The distance to the site's neighbours and change in volume per atom of point defects in crystals that contain sulfur

Calculations with PBEsol, run in VASP 6.6.1, supply the distance to the site's neighbours and change in volume per atom of the 16 point defects in crystals that contain sulfur in the table.

| crystal | crystal structure | defect | mean distance to neighbours (Å) | change in volume (%) |
|---|---|---|---|---|
| LiCrS2 | C2/m | Pb-doped, cell of 32 atoms | 2.632 | 5.354 |
| Pb7SeS6 | R-3m | 16.7% Br | 3.268 | 3.720 |
| Co3S4 | Fd-3m | Al-doped, cell of 28 atoms | 2.347 | 2.304 |
| CaSO4 | Cmcm | 25% Y | 2.455 | 0.807 |
| TaCu3S4 | P-43m | 6.25% Cl | 2.648 | 0.470 |
| MgCr2S4 | spinel | 25% Pd | 2.429 | 0.415 |
| Zn3Te2S | P3m1 | 12.5% Bi | 2.631 | 0.281 |
| CsMo3S3 | P6_3/m | Ti-doped, cell of 28 atoms | 2.649 | 0.192 |
| Hf4S7O | P1 | 14.3% Cl | 2.631 | 0.058 |
| Mg2CdSe2S | Cmc2_1 | 25% As | 2.608 | -0.012 |
| Pb4TeSe2S | Pmmm | As-doped, cell of 32 atoms | 2.968 | -0.140 |
| Cd6Te2Se3S | P3m1 | 5.56% Ga | 2.585 | -0.229 |
| AgGaS2 | I-42d | Fe-doped, cell of 32 atoms | 2.248 | -0.494 |
| Y4Sb2S3 | P-6m2 | 16.7% Ge | 2.974 | -0.737 |
| CrCuS2 | R3m | 25% Co, +3% biaxial strain in the (0001) plane | 2.376 | -1.635 |
| HgS | P6_3mc | 16.7% Ga | 2.433 | -1.901 |

Pb7SeS6 with 16.7% Br has the largest distance to the site's neighbours in the table, 3.268 Å, and Fe-doped AgGaS2 the smallest, 2.248 Å. The change in volume per atom and the distance to the site's neighbours show no clear relation in this table. A mean distance to the site's neighbours of 2.857 Å characterizes the 4 crystals that contain selenium, while the remaining crystals average 2.538 Å.